Worked example: ionisation energy, electron affinity, mean nearest-neighbour distance and surface energy of films that contain carbon

The table below lists the ionisation energy, electron affinity, mean nearest-neighbour distance and surface energy of 7 films that contain carbon, all calculated with PBE in SIESTA.

```
crystal         crystal structure    film  ionisation energy (eV)  electron affinity (eV)  mean nearest-neighbour distance (Å)  surface energy (J/m²)
HfC(11-20)                 P6_3mc   9.4 Å                    2.80                   2.780                                2.153                  2.026
Si2C(110)                    Imma   6.4 Å                    4.92                   4.708                                1.830                  1.225
SnGeSiC(11-20)                R3m   3.7 Å                    4.78                   3.949                                2.041                  0.814
CaSc2CO2(100)              I4/mmm   3.9 Å                    1.86                   0.828                                2.103                  0.935
Si2GeSnC2(010)                 Cm   6.9 Å                    4.65                   4.415                                1.997                  1.197
Tl2CO(11-20)                 P3m1   7.7 Å                    4.94                   4.930                                2.273                  0.608
TiC(110)              zinc blende  11.6 Å                    3.09                   2.980                                2.013                  1.986
```

The ionisation energy ranges from 1.86 eV for CaSc2CO2(100) up to 4.94 eV for Tl2CO(11-20). Broadly speaking, the crystals with a larger electron affinity are also those with a higher ionisation energy, though the link is a tendency rather than a rule.

A case that runs against it is Si2GeSnC2(010), whose electron affinity of 4.415 eV exceeds the 3.949 eV of SnGeSiC(11-20), while its ionisation energy of 4.65 eV is lower than the value for SnGeSiC(11-20), 4.78 eV. The 3 crystals that contain silicon have a mean ionisation energy of 4.78 eV, while the others average 3.17 eV.